# Computed Young's modulus, effective electron mass, elastic constant C33 and minimum optical phonon frequency for crystals of three elements

This table gives calculated values, not measured ones: the Young's modulus, effective electron mass, elastic constant C33 and minimum optical phonon frequency of 14 crystals of three elements, obtained with PBEsol in VASP.

```
crystal            Young's modulus (GPa)  electron mass (mₑ)  C33 (GPa)  min. optical phonon at Γ (cm⁻¹)
LiPF6 (R-3)                        43.61                 0.8         61                             82.1
K2PdBr4 (P4/mmm)                   17.68                 0.7         20                             47.7
RbClO4 (P4_2/nmc)                  12.95                 0.6         35                             38.6
Na2Be3S4 (P-6m2)                   49.16                 0.6         41                             46.0
AlNO4 (P3_221)                     94.84                 0.5        214                             87.7
Mg6CdO7 (I4/mmm)                  246.02                 0.4        261                             84.8
Al6P5N (P31m)                     126.83                 0.4        196                            108.9
Al4SbAs3 (R3m)                     91.31                 0.3        130                             45.9
K2AgI3 (P-3m1)                     11.94                 0.3         29                             38.2
MgZnSe2 (I-42d)                    53.77                 0.1         70                             67.6
MgSnN2 (I-42d)                    154.13                 0.1        173                            161.9
LiAuI2 (R3m)                       16.60                 0.1         29                             17.8
MgCd2Te3 (P3m1)                    35.80                 0.1         64                             26.1
ZnCd2Se3 (I-4m2)                   49.97                 0.1         73                             41.4
```

Mg6CdO7 has the highest elastic constant C33 in the table, at 261 GPa, and K2PdBr4 the lowest, at 20 GPa. The table shows a tendency for the elastic constant C33 to increase along with the Young's modulus. The tendency does not hold between K2PdBr4 and RbClO4: the Young's modulus is 17.68 GPa for K2PdBr4 and 12.95 GPa for RbClO4, but the elastic constant C33 is 20 GPa for K2PdBr4 and 35 GPa for RbClO4, so K2PdBr4 has the lower elastic constant C33.